Here you will find 9 tin-doped crystals with their substitution energy, distance to the site's neighbours and change in volume per atom, each value calculated using PET-OMat-S as implemented in UPET 0.3.1.

```
crystal     crystal structure                                                               defect  substitution energy (eV)  mean distance to neighbours (Å)  change in volume (%)
HfO2                 P4_2/nmc                                           Sn-doped, cell of 24 atoms                      6.13                             2.27                 0.713
ScAlO3                    R3c                                           Sn-doped, cell of 40 atoms                      5.10                             2.07                 3.242
Ta2Nb4C3                   Cm                                           Sn-doped, cell of 27 atoms                      2.93                             2.45                 0.678
AlGa2As2P                P3m1                                           Sn-doped, cell of 24 atoms                      1.53                             2.60                 2.242
GaCo                CsCl type                                           Sn-doped, cell of 32 atoms                      1.18                             2.56                 1.959
Al3Ga2InP6                 Cm                                           Sn-doped, cell of 36 atoms                      1.03                             2.52                 1.228
SrAuAs                   Cmcm  Sn-doped, +3% biaxial strain in the (10-10) plane, cell of 24 atoms                      0.75                             2.70                 0.812
CaMg2Bi2                P-3m1                                           Sn-doped, cell of 30 atoms                      0.56                             3.03                −0.393
Ir2SbAsS2                P2_1                                           Sn-doped, cell of 24 atoms                      0.46                             2.58                −0.019
```

There is a general tendency for a higher substitution energy to go with a smaller distance to the site's neighbours. Do not expect it to hold for every pair. The trend does not hold for Sn-doped AlGa2As2P compared with Sn-doped Al3Ga2InP6. Although Sn-doped AlGa2As2P has the higher substitution energy, 1.53 eV against 1.03 eV, its distance to the site's neighbours of 2.60 Å is larger than the 2.52 Å of Sn-doped Al3Ga2InP6. The same kind of exception appears for Sn-doped SrAuAs and Sn-doped Ir2SbAsS2. The substitution energy of Sn-doped SrAuAs is higher (0.75 eV against 0.46 eV for Sn-doped Ir2SbAsS2), and still its distance to the site's neighbours is larger, with 2.70 Å compared with 2.58 Å. If you separate out the 3 crystals that contain arsenic, their mean substitution energy comes to 0.91 eV. The remaining crystals have a mean of 2.82 eV. For the defect energies, the defects are neutral and the reference for exchanged atoms is the pure elements.